## Results for sheets that contain sulfur: effective electron mass, effective hole mass and band gap

Runs in VASP 6.6.1 with SCAN gave the effective electron mass, effective hole mass and band gap of the 6 sheets that contain sulfur listed in the table. Structures used here came from an earlier relaxation with r2SCAN+D3(BJ).

```
crystal	form	electron mass (mₑ)	hole mass (mₑ)	band gap (eV)
HfPt2S6	single layer	1.027	2.26	1.88
WS2	2 layers	0.286	0.94	1.48
W2MoS6	2 layers	0.352	1.18	1.34
WMoSe2S2	2 layers	0.403	1.20	0.94
MoSeS	2 layers	0.474	1.28	0.83
Bi2Sb2Te5S	2 layers	0.101	0.35	0.53
```

HfPt2S6 came out with the largest effective electron mass (1.027 mₑ), while Bi2Sb2Te5S had the smallest effective electron mass (0.101 mₑ). No crystal broke the order: sorting by effective electron mass and sorting by effective hole mass gave identical sequences.